The table lists the electron affinity, minimum direct gap and ionisation energy of 16 single layers, calculated with LDA in Quantum ESPRESSO. The crystal structures were relaxed beforehand with PBEsol.

```
crystal  electron affinity (eV)  minimum direct gap (eV)  ionisation energy (eV)
SnS                       3.429                      1.3                   4.654
GeS                       3.539                      1.3                   4.756
Ge2SeS                    3.585                      1.1                   4.634
Sn2SeS                    3.611                      1.0                   4.567
SnTe                      3.673                      0.5                   4.203
SnSe                      3.715                      0.6                   4.403
W2MoSe6                   3.839                      1.6                   5.443
WMoSe4                    3.940                      1.5                   5.479
PbPS3                     4.187                      2.2                   6.228
PbPTe3                    4.290                      1.1                   5.293
PbPSe3                    4.384                      1.7                   5.789
ZnGeCl6                   5.307                      2.5                   7.839
ZrHfSe4                   5.384                      0.3                   5.687
TiS3                      5.394                      0.2                   5.579
WMoO4                     5.689                      1.8                   6.856
ZnPbCl6                   6.434                      1.7                   8.121
```

As a rule, a higher ionisation energy goes with a larger minimum direct gap, though not in every case. Compare ZrHfSe4 (ionisation energy 5.687 eV, minimum direct gap 0.3 eV) with SnS (ionisation energy 4.654 eV, minimum direct gap 1.3 eV). The ionisation energy is higher for ZrHfSe4, but the minimum direct gap is smaller, contrary to the tendency. Of the crystals listed, ZnGeCl6 has the largest minimum direct gap, 2.5 eV, and TiS3 has the smallest, 0.2 eV. Similar ionisation energies do not imply similar minimum direct gaps. PbPSe3 has an ionisation energy of 5.789 eV and ZrHfSe4 one of 5.687 eV, yet their minimum direct gaps are 1.7 eV and 0.3 eV.